## Mean nearest-neighbour distance and band gap for a set of single layers

This table lists 11 single layers with their mean nearest-neighbour distance and band gap. All values were calculated with optB88-vdW in CP2K 2026.2.

| crystal | mean nearest-neighbour distance (Å) | band gap (eV) |
|---|---|---|
| InSbTe2Se | 2.98 | 0.6 |
| W2SeS3 | 2.44 | 1.8 |
| MgAlGaS4 | 2.35 | 0.0 |
| Pt4Te3SeS4 | 2.53 | 1.0 |
| Pb8Se5S3 | 2.79 | 1.5 |
| C | 1.43 | 0.0 |
| Pt2TeSeS2 | 2.51 | 1.1 |
| BaSnPCl | 2.92 | 1.2 |
| InS | 2.56 | 1.6 |
| GaIn3Se4 | 2.62 | 1.4 |
| Sn3Te2Se3S | 2.78 | 0.0 |

Knowing the mean nearest-neighbour distance of a crystal here says little about its band gap.